## Table of density of states near the Fermi level, maximum shift of a host atom and outward shift of the neighbours for point defects in crystals that contain silicon

For 8 point defects in crystals that contain silicon, density of states near the Fermi level, maximum shift of a host atom and outward shift of the neighbours as calculated with r2SCAN using VASP 6.6.1.

```
crystal      crystal structure                                               defect  DOS within 0.4 eV of the Fermi level (states/eV per atom)  max. shift of a host atom (Å)  mean outward shift of neighbours (Å)
Si5GeSn2                   R3m           Sn vacancy (site 1 of 2), cell of 31 atoms                                                        0.1                            2.8                                 -0.81
CoNiPtSi6                 P3m1                         Pt vacancy, cell of 35 atoms                                                        0.2                            0.3                                 -0.22
Pd6Si2Ge                 P-62m          Pd vacancy (11-fold site), cell of 26 atoms                                                        0.2                            0.2                                  0.01
WSi4C5                     R3m           Si vacancy (site 2 of 4), cell of 39 atoms                                                        0.2                            0.3                                  0.22
TaSiC2                    P3m1  C vacancy (next to 3 Si and 1 Ta), cell of 35 atoms                                                        0.4                            0.5                                 -0.16
WMoSiC                    P3m1                          C vacancy, cell of 35 atoms                                                        0.5                            0.1                                  0.06
TiSi                      Cmmm                         Ti vacancy, cell of 31 atoms                                                        0.6                            0.1                                 -0.06
Ti3Co3Si2Ge              P-62m                  Ge-on-Si antisite, cell of 27 atoms                                                        0.7                            0.1                                  0.04
```

Where maximum shift of a host atom is larger, density of states near the Fermi level is mostly lower. An exception is the C vacancy in TaSiC2: its maximum shift of a host atom is larger than that of the Pd vacancy in Pd6Si2Ge (0.5 Å against 0.2 Å), yet its density of states near the Fermi level is higher (0.4 states/eV per atom against 0.2 states/eV per atom).